# Table of longitudinal speed of sound, Poisson's ratio and elastic constant C44 for crystals that contain bismuth

We now look at 15 crystals that contain bismuth. Their longitudinal speed of sound, Poisson's ratio and elastic constant C44, as given below, come from MACE-MPA-0+D3(BJ) calculations carried out in MACE.

```
crystal,structure,longitudinal speed of sound (km/s),Poisson's ratio,C44 (GPa)
Li2NbBiO6,R-3,6.096,0.2689,81.5
LaScAlBiO6,R3,5.974,0.2697,79.7
AlFeBi2O6,R3,4.718,0.2855,50.3
NaBiO3,R3c,4.815,0.3003,50.9
Ba2BiSbO6,Fm-3m,5.377,0.3041,43.5
GaBiO3,cubic perovskite,5.728,0.3075,96.9
YBiS2O,P4/nmm,4.487,0.3113,17.7
Ba2TaBiO6,Fm-3m,5.170,0.3351,34.9
Bi3Sb5,R3m,2.363,0.3361,11.7
BiPTe2,P3m1,2.934,0.3528,18.6
CuSiBiS,R3m,3.870,0.3538,15.8
GaIn3Bi2As2,P-4m2,3.314,0.3591,23.4
Lu2GaBiO6,P-6m2,4.999,0.3648,52.3
AlIn3Bi4,P3m1,2.734,0.3888,8.7
TiPbBi2O6,R3,3.405,0.4126,21.0
```

GaBiO3 has the highest elastic constant C44 of the table, 96.9 GPa. At the other end is AlIn3Bi4, with 8.7 GPa. Crystals with a higher longitudinal speed of sound mostly have a higher elastic constant C44 as well, although this is a tendency rather than a strict rule.

Compare YBiS2O with GaIn3Bi2As2. Although the longitudinal speed of sound of YBiS2O (4.487 km/s) is higher than that of GaIn3Bi2As2 (3.314 km/s), the elastic constant C44 of YBiS2O (17.7 GPa) is lower than that of GaIn3Bi2As2 (23.4 GPa). Likewise, Ba2BiSbO6 and NaBiO3 do not follow the tendency. With 5.377 km/s, the longitudinal speed of sound of Ba2BiSbO6 is higher than the 4.815 km/s of NaBiO3, but its elastic constant C44 of 43.5 GPa is lower than the 50.9 GPa found for NaBiO3. For the 10 crystals that contain oxygen, the mean elastic constant C44 comes to 52.9 GPa. The remaining crystals average 15.6 GPa.